A table of computed band gap, bulk modulus and maximum zone-centre phonon frequency without LO shift for crystals that contain cadmium

Computed values of the band gap, bulk modulus and maximum zone-centre phonon frequency without LO shift are given for 7 crystals that contain cadmium. We used PBE+D3(BJ) within VASP. The mean atomic mass column requires no calculation. The formula alone determines it.

| crystal | structure | mean atomic mass (u) | band gap (eV) | bulk modulus (GPa) | max. phonon at Γ, no LO shift (cm⁻¹) |
|---|---|---|---|---|---|
| Mg2CdCl6 | C2/m | 42 | 4.17 | 22.2 | 347.8 |
| Cd2AsI | P3m1 | 107 | 0.00 | 27.5 | 207.0 |
| Cd2AsBr | R3m | 95 | 0.00 | 29.1 | 207.7 |
| CdHgPCl | R3m | 95 | 0.00 | 30.0 | 288.3 |
| CaCdH4O4 | P2/m | 22 | 2.67 | 44.0 | 3709.4 |
| BeCdSeS | P3m1 | 58 | 0.98 | 62.7 | 524.1 |
| CdSnO2 | I4mm | 66 | 0.66 | 80.5 | 501.5 |

A higher mean atomic mass usually goes with a smaller band gap in this set. Mg2CdCl6 and CaCdH4O4 run against this trend. Mg2CdCl6 has the higher mean atomic mass (42 u against 22 u). Yet its band gap is larger (4.17 eV against 2.67 eV).